# Distance to the site's neighbours and change in volume per atom in a set of point defects in crystals that contain nitrogen

For 17 point defects in crystals that contain nitrogen the calculated distance to the site's neighbours and change in volume per atom are given below. The calculations used PET-MAD-S 1.6 and were run in UPET 0.3.1.

| crystal | crystal structure | defect | mean distance to neighbours (Å) | change in volume (%) |
|---|---|---|---|---|
| GaInAsN | R3m | Cd-doped, cell of 28 atoms | 2.3548 | 0.032 |
| Ti2Nb3N5 | P-6m2 | 16.7% Hf | 2.2334 | 1.387 |
| Sc3Al2GaN6 | Cm | 8.33% O | 2.0390 | -0.073 |
| Zr2Hf2TiN5 | R-3m | 16.7% Ta | 2.2491 | -0.833 |
| Hf4N3 | R3m | 16.7% H | 2.2724 | 0.216 |
| Lu3Sc2N5 | R-3m | 6.67% O | 2.3868 | 0.353 |
| Al2Ga4PN5 | P3m1 | Sn-doped, cell of 48 atoms | 2.0701 | 1.715 |
| HfNbN2 | P-6m2 | 25% Ta | 2.2014 | -0.175 |
| Zr4HfN5 | R-3m | 25% Sn | 2.9736 | 13.414 |
| Zr5C2N3 | R-3m | 16.7% P | 2.4882 | 2.726 |
| TiNbN2 | P3m1 | 12.5% C | 2.0051 | 1.025 |
| Zr3Hf2TaN6 | P3m1 | 16.7% Nb | 2.2584 | -0.376 |
| WN | WC type | Cd-doped, cell of 36 atoms | 2.3638 | 1.949 |
| Hf3NbN4 | Pm-3m | 12.5% Se | 2.5307 | 9.262 |
| AlGaAsN | P3m1 | 25% C | 2.0168 | -0.506 |
| Nb2WCN2 | P3m1 | S-doped, cell of 24 atoms | 2.3497 | 3.481 |
| ScN | I4/mmm | 12.5% Sr, +1.6% biaxial strain in the (001) plane | 2.3994 | 3.359 |

The distance to the site's neighbours is largest for Zr4HfN5 with 25% Sn, with 2.9736 Å, and smallest for TiNbN2 with 12.5% C, with 2.0051 Å. Crystals with a larger change in volume per atom tend to have a larger distance to the site's neighbours as well, though not in every case. TiNbN2 with 12.5% C and Zr2Hf2TiN5 with 16.7% Ta go against this tendency. TiNbN2 with 12.5% C has the larger change in volume per atom (1.025 % against -0.833 %), yet its distance to the site's neighbours is smaller (2.0051 Å against 2.2491 Å).